### Table of band gaps for crystals that contain hafnium

Listed below are the band gaps of 13 crystals that contain hafnium. The numbers come from calculations with RPBE as the method and GPAW as the code. Structural relaxation was not part of these runs. It had been done before, with PBE. The mean atomic mass in the table is not a calculated result but follows directly from the formula.

```
crystal             mean atomic mass (u)  band gap (eV)
Hf3Ti (P4/mmm)                     145.8           0.00
HfGa (WC type)                     124.1           0.00
Hf2Ta3NbC6 (Cm)                     88.7           0.00
HfTa3NbC5 (Imm2)                    87.4           0.00
HfTaSi4 (F222)                      78.6           0.00
Ba3HfO5 (I4/mcm)                    74.5           2.80
HfO2 (fluorite)                     70.2           3.91
ZrHfNbCN2 (P4/mmm)                  67.1           0.00
Ba2ZrHfO6 (P4/mmm)                  64.0           3.36
HfTiInCuO6 (R3)                     50.1           1.10
HfTiO4 (P2/c)                       48.4           2.89
Zr3HfO8 (P-4m2)                     48.3           4.15
HfSi2SnO8 (P-1)                     40.1           2.72
```

Splitting the table into the 7 crystals that contain oxygen and the rest gives mean band gap values of 2.99 eV and 0.00 eV. As a rule, where the mean atomic mass is higher, the band gap is smaller. Compare HfO2 with HfSi2SnO8: although HfO2 has the higher mean atomic mass, 70.2 u as opposed to 40.1 u, its band gap (3.91 eV) is larger than that of HfSi2SnO8 (2.72 eV).